The table below collects the density of states near the Fermi level and Fermi velocity for 10 crystals of two elements, computed with LDA in Elk. These calculations start from structures relaxed earlier with another method, namely PBE.

| crystal | DOS within 0.2 eV of the Fermi level (states/eV per atom) | mean Fermi velocity (×10⁵ m/s) |
|---|---|---|
| GdZn (CsCl type) | 1.23 | 2.704 |
| WMo (R-3m) | 0.82 | 6.629 |
| InSi (zinc blende) | 0.70 | 6.673 |
| MoC (rock salt) | 0.64 | 5.815 |
| NbMo (Imma) | 0.61 | 6.786 |
| GaAs (rock salt) | 0.58 | 9.464 |
| Al2Ir (P4/mmm) | 0.33 | 8.421 |
| WGe2 (I4/mmm) | 0.32 | 4.623 |
| TiSi (rock salt) | 0.31 | 3.416 |
| ScBi (rock salt) | 0.21 | 5.914 |

There is no obvious connection in this table between the density of states near the Fermi level of a crystal and its Fermi velocity. Nothing in the table has a Fermi velocity above that of GaAs, 9.464 ×10⁵ m/s, or below that of GdZn, 2.704 ×10⁵ m/s.